## Calculated Debye temperature and volume per atom for crystals of space group P4/mmm

The table below lists the Debye temperature and volume per atom of 12 crystals of space group P4/mmm, which I calculated with PET-OMat-S in UPET.

| crystal | elastic Debye temperature (K) | volume per atom (Å³) |
|---|---|---|
| Pb2TeS | 182.07 | 31.54 |
| In4CoPd | 188.17 | 21.23 |
| AgPd2Sn | 227.16 | 17.25 |
| GaInSbN | 274.21 | 19.04 |
| MnGa2Ir | 291.52 | 14.09 |
| Ta2NbRu3 | 311.16 | 16.17 |
| NiPd2Sn | 315.12 | 15.37 |
| TaRu3Si2 | 403.79 | 13.70 |
| ZrCoSi2 | 411.13 | 14.30 |
| TaAl3Ni2 | 434.43 | 13.57 |
| NbZn2Ni9 | 437.69 | 11.70 |
| TiMn2Co4Sb | 448.15 | 13.01 |

Sorting the table by Debye temperature puts most crystals in roughly the reverse order by volume per atom, so a higher Debye temperature usually means a smaller volume per atom. Not every crystal fits. Compared with MnGa2Ir, NiPd2Sn has a higher Debye temperature (315.12 K versus 291.52 K) but a larger volume per atom (15.37 Å³ versus 14.09 Å³). I split the table into the 3 crystals that contain palladium and the remainder. The mean Debye temperature is 243.48 K in the first group and 354.91 K in the second.